**Band gap, ionisation energy and electron affinity for films with (11-20) faces**

We calculated the band gap, ionisation energy and electron affinity of 12 films with (11-20) faces. The method was r2SCAN, and the program was the unnamed code. The results are in the table. The geometries came from an earlier relaxation with LDA.

```json
[
  {"crystal": "MgSiO3(11-20)", "crystal structure": "R-3", "film": "9.4 Å", "band gap (eV)": 4.520, "ionisation energy (eV)": 7.0, "electron affinity (eV)": 2.48},
  {"crystal": "In2S3(11-20)", "crystal structure": "R-3", "film": "9.7 Å", "band gap (eV)": 1.654, "ionisation energy (eV)": 6.8, "electron affinity (eV)": 5.17},
  {"crystal": "Zr2SN2(11-20)", "crystal structure": "P6_3/mmc", "film": "7.1 Å", "band gap (eV)": 1.997, "ionisation energy (eV)": 5.9, "electron affinity (eV)": 3.86},
  {"crystal": "Hg2AsI(11-20)", "crystal structure": "R3m", "film": "6.7 Å", "band gap (eV)": 1.872, "ionisation energy (eV)": 5.6, "electron affinity (eV)": 3.70},
  {"crystal": "Ga5AsP2N2(11-20)", "crystal structure": "R3m", "film": "7.2 Å", "band gap (eV)": 1.349, "ionisation energy (eV)": 5.4, "electron affinity (eV)": 4.08},
  {"crystal": "Ga2AsP(11-20)", "crystal structure": "R3m", "film": "9.7 Å", "band gap (eV)": 1.041, "ionisation energy (eV)": 5.3, "electron affinity (eV)": 4.28},
  {"crystal": "Al2InBSb4(11-20)", "crystal structure": "R3m", "film": "4.2 Å", "band gap (eV)": 1.497, "ionisation energy (eV)": 5.2, "electron affinity (eV)": 3.74},
  {"crystal": "In4As3N(11-20)", "crystal structure": "R3m", "film": "6.1 Å", "band gap (eV)": 0.703, "ionisation energy (eV)": 5.1, "electron affinity (eV)": 4.38},
  {"crystal": "MgSnN2(11-20)", "crystal structure": "R3m", "film": "5.1 Å", "band gap (eV)": 0.350, "ionisation energy (eV)": 5.0, "electron affinity (eV)": 4.69},
  {"crystal": "SiGe3(11-20)", "crystal structure": "R3m", "film": "5.9 Å, H-capped", "band gap (eV)": 1.737, "ionisation energy (eV)": 4.8, "electron affinity (eV)": 3.04},
  {"crystal": "Si3Ge3Sn2C2(11-20)", "crystal structure": "R3m", "film": "3.7 Å", "band gap (eV)": 0.301, "ionisation energy (eV)": 4.7, "electron affinity (eV)": 4.40},
  {"crystal": "MgSnTeS(11-20)", "crystal structure": "R3m", "film": "18.3 Å", "band gap (eV)": 0.644, "ionisation energy (eV)": 4.2, "electron affinity (eV)": 3.54}
]
```

We saw a tendency in the table. Where the ionisation energy was higher, the band gap was mostly larger too. An exception appeared with Ga2AsP(11-20). Its ionisation energy of 5.3 eV exceeded the 4.8 eV of SiGe3(11-20). Its band gap of 1.041 eV was nonetheless smaller than that of SiGe3(11-20), which was 1.737 eV.

The band gap was largest for MgSiO3(11-20) (4.520 eV) and smallest for Si3Ge3Sn2C2(11-20) (0.301 eV). The 3 crystals that contain tin had a mean band gap of 0.432 eV. The others averaged 1.819 eV.